**Crystals that contain arsenic, computed elastic constant C11, density and minimum optical phonon frequency**

This table holds elastic constant C11, density and minimum optical phonon frequency for 11 crystals that contain arsenic, all calculated in CP2K at the LDA level.

```
crystal	structure	C11 (GPa)	density (g/cm³)	min. optical phonon at Γ (cm⁻¹)
ZnSnAsP	P3m1	129.5	5.255	50.80
ScAlAs2	P3m1	90.5	3.726	48.38
In2AsP	I-42d	91.3	5.313	55.64
In4SbAsP2	P-42m	84.6	5.386	48.74
TiCoAs	half-Heusler	324.1	7.289	266.48
GaIn2As2P	I-4m2	119.0	5.344	58.13
Al2InAs2P	I-4m2	134.0	4.189	64.66
Al5As2P3	I-4m2	154.6	3.001	79.04
Al2InBiAs2	P3m1	86.3	5.486	27.11
InBAsP	R3m	137.4	5.103	69.74
LaAlAsP	P3m1	71.2	4.104	27.43
```

Of all entries, TiCoAs shows the highest elastic constant C11 (324.1 GPa) and LaAlAsP the lowest (71.2 GPa). Crystals with a higher elastic constant C11 mostly have a higher minimum optical phonon frequency as well. The tendency does not hold for ZnSnAsP and In2AsP. Despite a higher elastic constant C11 (129.5 GPa against 91.3 GPa), ZnSnAsP has a lower minimum optical phonon frequency, 50.80 cm⁻¹ against 55.64 cm⁻¹.

Expect slightly small volumes from LDA, and so slightly high densities.